Each row is one of 10 crystals of space group R3m, with its calculated elastic constant C12, elastic constant C33 and Debye temperature. The method was GFN1-xTB, and the program was tblite.

```
crystal     C12 (GPa)  C33 (GPa)  elastic Debye temperature (K)
Al2Ga5As6P      36.65      94.15                          294.0
In4AsP2N        46.97     102.02                          203.0
Al3Ga2As5       43.95     112.80                          301.7
AlGa4As4N       49.34     116.20                          288.3
Ge5Sn2C         61.74     121.76                          241.8
Al2AsP          47.34     127.54                          388.9
Al5As2P3        45.96     130.62                          405.6
B4AsP3          72.64     369.92                          869.2
HfSi4GeN8       91.30     373.87                          758.1
Si4PbC5        112.00     398.55                          672.9
```

B4AsP3 has the highest Debye temperature in the table, 869.2 K. In4AsP2N has the lowest Debye temperature, 203.0 K. Where the elastic constant C33 is higher, the Debye temperature is mostly higher too.

Ge5Sn2C breaks the tendency. With 121.76 GPa, its elastic constant C33 is higher than the 94.15 GPa of Al2Ga5As6P. Its Debye temperature of 241.8 K is lower than the 294.0 K of Al2Ga5As6P. Averaged over the 5 crystals that contain aluminium, the Debye temperature is 335.7 K. Over all other crystals it is 549.0 K.